## The bulk modulus, shear modulus and volume per atom of crystals that contain aluminium

With MACE-MPA-0 in MACE, the bulk modulus, shear modulus and volume per atom were calculated for 7 crystals that contain aluminium. The results are listed in the table.

<table>
<tr><th>crystal</th><th>structure</th><th>bulk modulus (GPa)</th><th>shear modulus (GPa)</th><th>volume per atom (Å³)</th></tr>
<tr><td>Al5Co3</td><td>Im-3m</td><td>156.38</td><td>68.9</td><td>12.4</td></tr>
<tr><td>Al5GaP3N3</td><td>P3m1</td><td>116.70</td><td>52.1</td><td>15.2</td></tr>
<tr><td>Li4Al3GaO8</td><td>C2</td><td>90.11</td><td>51.2</td><td>11.1</td></tr>
<tr><td>ZrAlInNi2</td><td>Cmmm</td><td>109.21</td><td>38.2</td><td>16.2</td></tr>
<tr><td>AlBAsN</td><td>Pmc2_1</td><td>94.19</td><td>37.0</td><td>13.1</td></tr>
<tr><td>Al4SbAs2P</td><td>I-4</td><td>77.02</td><td>35.2</td><td>23.9</td></tr>
<tr><td>AlGa2As3</td><td>P3m1</td><td>71.21</td><td>34.0</td><td>23.5</td></tr>
</table>

The volume per atom and the shear modulus tend to move in opposite directions. A larger volume per atom is mostly found with a lower shear modulus. Al5Co3 is an exception. Its volume per atom is larger than that of Li4Al3GaO8 (12.4 Å³ against 11.1 Å³). Yet its shear modulus, 68.9 GPa, is higher than that of Li4Al3GaO8, 51.2 GPa. It cannot be concluded from calculations of this kind that every crystal listed can be made. Some of them exist only on paper.